# The maximum zone-centre phonon frequency without LO shift, elastic constant C13, mean nearest-neighbour distance and elastic constant C12 of crystals of space group R-3

Here we look at 12 crystals of space group R-3. For each one, the table gives the maximum zone-centre phonon frequency without LO shift, elastic constant C13, mean nearest-neighbour distance and elastic constant C12, calculated with PET-OMat-S using UPET.

| crystal | max. phonon at Γ, no LO shift (cm⁻¹) | C13 (GPa) | mean nearest-neighbour distance (Å) | C12 (GPa) |
|---|---|---|---|---|
| PdPt3Bi8 | 136.9 | 60 | 2.81 | 54 |
| TiTa6 | 167.2 | 150 | 2.85 | 152 |
| Y3Pt4 | 179.6 | 88 | 2.86 | 94 |
| NdMo6Te8 | 276.4 | 33 | 2.76 | 36 |
| Na6InAuS4 | 306.2 | 14 | 2.64 | 15 |
| Mn3RuSe8 | 351.1 | 83 | 2.41 | 70 |
| Ba2TaAsS6 | 388.9 | 45 | 2.60 | 101 |
| La2CrAlO6 | 711.1 | 99 | 2.03 | 118 |
| LiNbO3 | 750.7 | 22 | 1.96 | 93 |
| Na2PdO6 | 824.9 | 47 | 1.71 | 38 |
| CdHgC2S6 | 849.7 | 30 | 1.92 | 48 |
| ZnFeC2O6 | 1372.2 | 59 | 1.47 | 89 |

Crystals with a higher maximum zone-centre phonon frequency without LO shift mostly have a smaller mean nearest-neighbour distance. Y3Pt4 and PdPt3Bi8 go against this. With 179.6 cm⁻¹, Y3Pt4 has the higher maximum zone-centre phonon frequency without LO shift (for PdPt3Bi8 it is 136.9 cm⁻¹), but the mean nearest-neighbour distance of Y3Pt4, 2.86 Å, is larger than that of PdPt3Bi8, 2.81 Å.